# Change in volume per atom, distance to the site's neighbours and substitution energy in a set of silicon-doped crystals

Using r2SCAN+rVV10 in the unnamed code, the change in volume per atom, distance to the site's neighbours and substitution energy were calculated for 13 silicon-doped crystals, and these values make up the table below.

```
crystal	crystal structure	defect	change in volume (%)	mean distance to neighbours (Å)	substitution energy (eV)
Li2GeO3	Cmc2_1	Si-doped, cell of 36 atoms	-1.25	1.646	-3.6
Ga4CdO7	C2/c	Si-doped, cell of 24 atoms	-0.27	1.649	-1.3
LaYAl2O6	R32	Si-doped, cell of 40 atoms	-0.87	1.796	3.9
SrTiO3	cubic perovskite	Si-doped, cell of 40 atoms	4.84	2.269	12.0
Cu2ZnSnSe4	I-42m	Si-doped, cell of 32 atoms	-0.48	2.382	2.4
GaAlAs2	Cm	Si-doped, cell of 36 atoms	-0.31	2.395	1.8
GeSe	Pnma	Si-doped, cell of 32 atoms	-0.41	2.456	0.5
Fe	bcc	Si-doped, cell of 32 atoms	-0.99	2.466	-1.2
CdS	zinc blende	Si-doped, cell of 32 atoms	0.24	2.514	2.8
ZnS	zinc blende	Si-doped, cell of 32 atoms	2.01	2.525	3.6
TaGaCd2P4	Pmm2	Si-doped, cell of 32 atoms	-0.07	2.594	2.3
ZnSe	wurtzite	Si-doped, cell of 36 atoms	1.54	2.626	3.2
La5Pb3Cl	P6_3/mcm	Si-doped, cell of 36 atoms	-1.16	3.583	0.4
```

The substitution energy and the change in volume per atom appear to be linked, since a higher substitution energy generally comes with a larger change in volume per atom in this set. One exception can be seen when comparing Si-doped LaYAl2O6 with Si-doped TaGaCd2P4. Although Si-doped LaYAl2O6 has the higher substitution energy (3.9 eV against 2.3 eV), its change in volume per atom of -0.87 % is smaller than that of Si-doped TaGaCd2P4, which is -0.07 %.

This is not the only exception, as the values for Si-doped Cu2ZnSnSe4 and Si-doped Ga4CdO7 show too: at 2.4 eV, the substitution energy of Si-doped Cu2ZnSnSe4 is higher than the -1.3 eV of Si-doped Ga4CdO7, but the change in volume per atom of Si-doped Cu2ZnSnSe4, -0.48 %, is smaller than the -0.27 % of Si-doped Ga4CdO7. The substitution energy ranges from -3.6 eV for Si-doped Li2GeO3, which has the lowest substitution energy, up to 12.0 eV for Si-doped SrTiO3, which has the highest substitution energy.